Calculations with PET-OMAD-S in UPET give the maximum shift of a host atom, defect formation energy and outward shift of the neighbours of 8 molybdenum vacancies. The table collects the results.

| crystal | crystal structure | defect | max. shift of a host atom (Å) | defect formation energy (eV) | mean outward shift of neighbours (Å) |
|---|---|---|---|---|---|
| ReMo3 | P4/mmm | Mo vacancy (next to 8 Mo), cell of 31 atoms | 0.04 | 2.4 | -0.035 |
| ReMo | R-3m | Mo vacancy, cell of 31 atoms | 0.08 | 2.6 | -0.048 |
| BaMo6S8 | R-3 | Mo vacancy, cell of 29 atoms | 0.12 | 3.0 | -0.023 |
| MoSiGe | I4mm | Mo vacancy, cell of 26 atoms | 0.11 | 3.2 | -0.016 |
| Al3Ru4Mo | I4/mmm | Mo vacancy, cell of 31 atoms | 0.07 | 4.0 | -0.021 |
| AlCoMo2 | F-43m | Mo vacancy (next to 4 Co and 4 Mo), cell of 31 atoms | 0.21 | 1.9 | -0.053 |
| Ta2Mo2AsP3 | Cm | Mo vacancy (site 1 of 2), cell of 23 atoms | 0.15 | 2.1 | -0.043 |
| W3Mo | Cmmm | Mo vacancy, cell of 35 atoms | 0.03 | 3.4 | -0.024 |

The outward shift of the neighbours and the defect formation energy tend to rise together. Where the outward shift of the neighbours is larger, the defect formation energy is mostly higher too. The Mo vacancy in ReMo3 is an exception. Its outward shift of the neighbours is larger than that of the Mo vacancy in ReMo (-0.035 Å against -0.048 Å). Yet its defect formation energy, 2.4 eV, is lower than that of the Mo vacancy in ReMo, 2.6 eV. Of all entries, the Mo vacancy in Al3Ru4Mo has the highest defect formation energy (4.0 eV). At the other end stands the Mo vacancy in AlCoMo2, with 1.9 eV. We treat neutral defects only. The energies assume that atoms are exchanged with the pure elements.